### Results on distance to the site's neighbours and change in volume per atom for gold-doped crystals

For 11 gold-doped crystals, the distance to the site's neighbours and change in volume per atom have been calculated with PBEsol, using VASP. The results are collected in the table below.

```
crystal  crystal structure                                                                 defect  mean distance to neighbours (Å)  change in volume (%)
LiSb                P4/mmm                                             Au-doped, cell of 32 atoms                           3.0689                  0.28
Y2MgC2               P-6m2                                             Au-doped, cell of 35 atoms                           2.1028                 -0.48
BaPd2          cubic Laves                                             Au-doped, cell of 24 atoms                           2.7991                  0.78
Cs2PtC2              P-3m1                                             Au-doped, cell of 30 atoms                           1.9765                  0.85
TiOs             CsCl type                                             Au-doped, cell of 32 atoms                           2.7037                  0.83
MgSe           zinc blende                                             Au-doped, cell of 54 atoms                           2.5823                 -0.09
Al4CuRh               I422                                             Au-doped, cell of 24 atoms                           2.6258                  1.53
ZnNiSb        half-Heusler                                             Au-doped, cell of 24 atoms                           2.6953                  3.20
Pt                     fcc                                             Au-doped, cell of 27 atoms                           2.7817                  0.44
NiRuSi2               P2_1      Au-doped, −2% biaxial strain in the (001) plane, cell of 32 atoms                           2.6757                  1.42
Mg2AsI                P3m1  Au-doped, −0.75% biaxial strain in the (0001) plane, cell of 36 atoms                           2.5233                 -0.08
```

At the upper end of the range, Au-doped LiSb reaches a distance to the site's neighbours of 3.0689 Å. At the lower end stands Au-doped Cs2PtC2, with 1.9765 Å. The values of change in volume per atom and distance to the site's neighbours do not appear to be related in any systematic way here.